Below are 15 films with (110) faces that contain chlorine with their ionisation energy, minimum direct gap and surface energy. All values are calculated: PBE, run in Quantum ESPRESSO.

| crystal | crystal structure | film | ionisation energy (eV) | minimum direct gap (eV) | surface energy (J/m²) |
|---|---|---|---|---|---|
| BaSrCl2F2(110) | Imma | 6.5 Å | 6.5 | 5.004 | 0.4 |
| K6BrCl5(110) | P2/m | 11.8 Å | 5.3 | 3.342 | 0.4 |
| Pb2ClOF(110) | Cmme | 8.0 Å | 5.5 | 2.542 | 0.4 |
| NaCl(110) | rock salt | 10.1 Å | 6.2 | 4.241 | 0.3 |
| KCl(110) | rock salt | 20.3 Å | 5.8 | 4.366 | 0.3 |
| BaCl2(110) | fluorite | 15.5 Å | 6.2 | 4.777 | 0.2 |
| CsCl(110) | rock salt | 12.5 Å | 5.4 | 4.125 | 0.2 |
| Cs2LiCl3(110) | Cmcm | 8.4 Å | 5.3 | 4.316 | 0.1 |
| Rb2BrCl(110) | P4/mmm | 5.8 Å | 5.4 | 3.881 | 0.1 |
| Cs3K2Cl5(110) | P4/mmm | 8.6 Å | 5.3 | 4.128 | 0.1 |
| K2NaCl3(110) | I4/mmm | 6.2 Å | 6.3 | 4.822 | 0.1 |
| CsRbClF(110) | P4mm | 9.5 Å | 5.6 | 4.473 | 0.1 |
| CsTlICl(110) | P4mm | 14.1 Å | 5.0 | 3.047 | 0.1 |
| Na2ClF(110) | P4/mmm | 10.6 Å | 6.7 | 5.006 | 0.0 |
| CuCl(110) | zinc blende | 9.6 Å | 5.2 | 1.094 | 0.0 |

A higher ionisation energy tends to go with a larger minimum direct gap, though not in every case. One exception: Pb2ClOF(110) has a higher ionisation energy than Cs2LiCl3(110), 5.5 eV against 5.3 eV, but its minimum direct gap is smaller, 2.542 eV against 4.316 eV. A further case is NaCl(110) and CsRbClF(110). NaCl(110) has a higher ionisation energy than CsRbClF(110) (6.2 eV vs. 5.6 eV), while its minimum direct gap is smaller (4.241 eV vs. 4.473 eV).